## Table of minimum direct gaps for crystals of space group Pmn2_1

For 9 crystals of space group Pmn2_1, the minimum direct gaps were computed with HSEsol using VASP 6.6.1, and the results are given in the table. The crystal structures were relaxed beforehand with PBEsol. Values of the mean atomic mass come from the chemical formula alone and are not outputs of the calculations.

| crystal | mean atomic mass (u) | minimum direct gap (eV) |
|---|---|---|
| Pb2SeS | 131.36 | 0.56 |
| LiCuI2 | 81.07 | 3.38 |
| GaInS2 | 62.17 | 2.56 |
| Ga2AsP | 61.34 | 1.63 |
| LiCuBr2 | 57.57 | 3.06 |
| Cu2ZnSnS4 | 54.93 | 1.18 |
| LiCuCl2 | 35.35 | 3.38 |
| AlGaO3 | 28.94 | 4.24 |
| Li3PO4 | 14.47 | 7.98 |

At 7.98 eV, Li3PO4 has the largest minimum direct gap in the table, and Pb2SeS, at 0.56 eV, has the smallest. In most cases, a crystal with a higher mean atomic mass than another has the smaller minimum direct gap of the two. The tendency does not hold for LiCuI2 and Cu2ZnSnS4: LiCuI2 has the higher mean atomic mass of the two, 81.07 u against 54.93 u, but its minimum direct gap, 3.38 eV, is larger than that of Cu2ZnSnS4, 1.18 eV. The minimum direct gap shows no steady trend in the series LiCuCl2 3.38 eV, LiCuBr2 3.06 eV, LiCuI2 3.38 eV, in which only one element changes, moving down its group.